**Data on maximum atomic spin moment and formation energy for crystals that contain nickel**

Calculations with PBEsol in the unnamed code supplied the maximum atomic spin moment and formation energy shown here for 8 crystals that contain nickel. Values of mean atomic mass follow from the formula alone.

| crystal | structure | mean atomic mass (u) | max. spin moment of an atom (μB) | formation energy (eV/atom) |
|---|---|---|---|---|
| GaNi9Ge2 | P-3m1 | 62 | 0.1 | −0.34 |
| Ni7Ru | Fm-3m | 64 | 0.8 | 0.08 |
| Ga2CoNi | P4/mmm | 64 | 0.3 | −0.37 |
| CoNiCu4Ag2 | P4/nmm | 73 | 1.5 | 0.22 |
| MnNiSb | half-Heusler | 78 | 3.5 | −0.16 |
| Co3Ni4Pd8Pt | R3m | 91 | 2.0 | 0.06 |
| Fe2Ni3Pt3 | Pmmm | 109 | 3.0 | −0.16 |
| Co2Ni2PdPt3 | Amm2 | 116 | 1.9 | −0.05 |

Values of formation energy range from −0.37 eV/atom for Ga2CoNi up to 0.22 eV/atom for CoNiCu4Ag2. In this set, knowing the formation energy of a crystal says little about its mean atomic mass.